Below, electron affinity and minimum direct gap for 12 films with (001) faces. All of it was calculated in VASP at the PBE+D3(BJ) level. Before these calculations, the structures had been relaxed with PBE.

| crystal | crystal structure | film | electron affinity (eV) | minimum direct gap (eV) |
|---|---|---|---|---|
| KF(001) | rock salt | 8.1 Å | 0.9 | 5.121 |
| LiAlO2(001) | P4_12_12 | 6.3 Å | 2.5 | 3.830 |
| CsGaS2(001) | C2/c | 16.6 Å | 2.6 | 2.659 |
| SiGeO4(001) | P2_1 | 21.4 Å | 5.5 | 2.548 |
| SiO2(001) | rutile | 8.1 Å | 4.4 | 2.405 |
| CsI3(001) | Pnma | 15.7 Å | 4.1 | 1.951 |
| AlInO3(001) | C2/m | 11.7 Å | 5.4 | 0.906 |
| GeSnO4(001) | P2/c | 7.6 Å | 6.5 | 0.825 |
| BaMgAg2O4(001) | – | 9 Å, Mg at the surface | 4.5 | 0.553 |
| CdSb(001) | Pbca | 13.1 Å | 4.0 | 0.491 |
| CdAs(001) | Pbca | 12.2 Å | 4.1 | 0.482 |
| SrCaGe(001) | Pnma | 18.4 Å | 2.4 | 0.169 |

The electron affinity spans from KF(001), at 0.9 eV, to GeSnO4(001), at 6.5 eV. Sorting by minimum direct gap does not put the electron affinity in any recognisable order. For the 6 crystals that contain oxygen, the mean electron affinity comes to 4.8 eV. The others average 3.0 eV.